**Computed values of density of states near the Fermi level, surface energy and net spin moment per atom for films that contain copper**

Calculations with PBE in GPAW yield the density of states near the Fermi level, surface energy and net spin moment per atom of 9 films that contain copper, which the table collects.

```
crystal,crystal structure,film,DOS within 0.2 eV of the Fermi level (states/eV per atom),surface energy (J/m²),net moment per atom (μB)
CoCu3(110),Fm-3m,8.1 Å,1.1,1.444,0.396
CoCuAg(010),P2_1/m,4.0 Å,0.9,1.589,0.631
AlCoCu(110),half-Heusler,7.8 Å,0.8,0.949,0.186
CuRh2(101),I4/mcm,9.1 Å,1.7,1.457,0.080
Co2Cu4Ag(100),C2/m,15.8 Å,0.8,1.698,0.484
Co9Cu(010),Amm2,12.5 Å,0.9,2.548,1.525
Co3NiCu2(100),C2/m,4.1 Å,1.3,1.730,1.010
CoCu2(001),I4/mmm,16.9 Å,0.9,1.486,0.558
CoCu(10-10),NiAs type,8.6 Å,1.0,1.761,0.840
```

Between surface energy and density of states near the Fermi level, the values in the table reveal no clear connection.